# Calculated maximum zone-centre phonon frequency without LO shift and Debye temperature for crystals that contain tantalum

Here are calculated maximum zone-centre phonon frequency without LO shift and Debye temperature for 9 crystals that contain tantalum. The calculations were done with PBEsol in the unnamed plane-wave code.

```
crystal   structure  max. phonon at Γ, no LO shift (cm⁻¹)  elastic Debye temperature (K)
TaWMo4         Cmmm                                 278.0                          409.5
TaWC           P3m1                                 681.6                          460.3
Ta5V3N8        Amm2                                 724.3                          652.7
TaCu5          C2/m                                 245.4                          318.6
Ta3MoSi2       Fmm2                                 443.6                          402.2
TiTaWC3        I4mm                                 711.9                          645.4
Ta2Al3Pt   P6_3/mmc                                 543.4                          419.6
Ti7TaC4         R3m                                 739.8                          489.8
TaW2CN2       P-6m2                                 701.3                          605.4
```

On the whole, maximum zone-centre phonon frequency without LO shift rises with Debye temperature in this table, with some exceptions. One exception is TiTaWC3: its Debye temperature is higher than that of Ti7TaC4 (645.4 K against 489.8 K), yet its maximum zone-centre phonon frequency without LO shift is lower (711.9 cm⁻¹ against 739.8 cm⁻¹). Of the entries, 4 contain carbon. Their mean maximum zone-centre phonon frequency without LO shift is 708.6 cm⁻¹, while the other crystals come to 446.9 cm⁻¹. The highest maximum zone-centre phonon frequency without LO shift in the table belongs to Ti7TaC4 (739.8 cm⁻¹), the lowest to TaCu5 (245.4 cm⁻¹).